The table below lists the calculated change in volume per atom and distance to the site's neighbours of 12 point defects in crystals that contain nickel. All values were obtained with MACE-MPA-0 in MACE 0.3.16.

\begin{tabular}{lrrrr}
\hline
crystal & crystal structure & defect & change in volume (\%) & mean distance to neighbours (Å) \\
\hline
Ni2Pt & P-3m1 & 25\% Ag, −3\% biaxial strain in the (0001) plane & 5.49 & 2.720 \\
Co2Ni2SiGe & Pm & 25\% Pt & 4.60 & 2.647 \\
Fe2CoNiB4 & Pm & Mo-doped, cell of 32 atoms & 2.68 & 2.245 \\
Co2NiSi6 & P-3m1 & Al-doped, cell of 36 atoms & 2.09 & 2.499 \\
NiO & I4/mmm & 25\% Fe, +2.4\% biaxial strain in the (001) plane & 2.08 & 2.176 \\
HfNi2 & cubic Laves & Ir-doped, cell of 24 atoms & 1.29 & 2.527 \\
LaNi5 & P6/mmm & 16.7\% Ba & 1.08 & 3.153 \\
FeCoNiPt & Pmmm & Al-doped, cell of 32 atoms & 0.66 & 2.644 \\
NiSi3P4 & Fmm2 & Ga-doped, +0.75\% biaxial strain in the (110) plane, cell of 32 atoms & 0.35 & 2.349 \\
Fe3CoNi3Pt5 & P2/m & 16.7\% Al & 0.17 & 2.673 \\
ScNi3 & Cu3Au type & 8.33\% Co & 0.02 & 2.621 \\
ThInNi & P-62m & Al-doped, cell of 27 atoms & -1.08 & 3.044 \\
\hline
\end{tabular}

- Within this set, distance to the site's neighbours and change in volume per atom vary without an evident link.
- Of all the entries, Ni2Pt with 25% Ag shows the largest change in volume per atom and Al-doped ThInNi the smallest: 5.49 % against −1.08 %.
- Although their distances to the site's neighbours are almost equal (2.647 Å for Co2Ni2SiGe with 25% Pt, 2.673 Å for Fe3CoNi3Pt5 with 16.7% Al), the two differ markedly in change in volume per atom, at 4.60 % and 0.17 %.